The table below lists the surface energy and maximum atomic spin moment of 17 films with (11-20) faces, calculated with PBE in VASP 6.6.1.

| crystal | crystal structure | film | surface energy (J/m²) | max. spin moment of an atom (μB) |
|---|---|---|---|---|
| KTiS2(11-20) | R-3m | 5.5 Å | 0.31 | 0.528 |
| CrCuS2(11-20) | R3m | 5.3 Å | 0.62 | 3.060 |
| TiIn(11-20) | WC type | 7.7 Å | 0.98 | 0.813 |
| Cr2SbAs(11-20) | P-6m2 | 7.6 Å | 1.01 | 3.171 |
| TiMnSbAs(11-20) | P3m1 | 7.5 Å | 1.01 | 3.611 |
| NiAg(11-20) | WC type | 6.8 Å | 1.03 | 0.613 |
| TaFeN2(11-20) | P-6m2 | 5.9 Å | 1.33 | 2.129 |
| Fe5Ni(11-20) | R-3m | 5.8 Å | 1.37 | 2.819 |
| MnCoGe(11-20) | P6_3/mmc | 8.2 Å | 1.59 | 3.016 |
| NiPd(11-20) | R-3m | 6.7 Å | 1.66 | 0.878 |
| CoPd(11-20) | R-3m | 6.7 Å | 1.68 | 2.011 |
| NiPt(11-20) | WC type | 6.8 Å | 1.83 | 0.860 |
| Ni2H(11-20) | R-3m | 3.8 Å | 1.94 | 0.627 |
| NiCu(11-20) | R-3m | 6.3 Å | 1.95 | 0.537 |
| FeNi(11-20) | WC type | 7.5 Å | 2.18 | 2.949 |
| TiNbN2(11-20) | P-6m2 | 5.9 Å | 2.49 | 0.273 |
| MnB2(11-20) | P6/mmm | 4.5 Å | 2.50 | 2.315 |

No clear relation between the maximum atomic spin moment and the surface energy is apparent in this table. At 3.611 μB, TiMnSbAs(11-20) has the largest maximum atomic spin moment in the table, and TiNbN2(11-20), at 0.273 μB, has the smallest.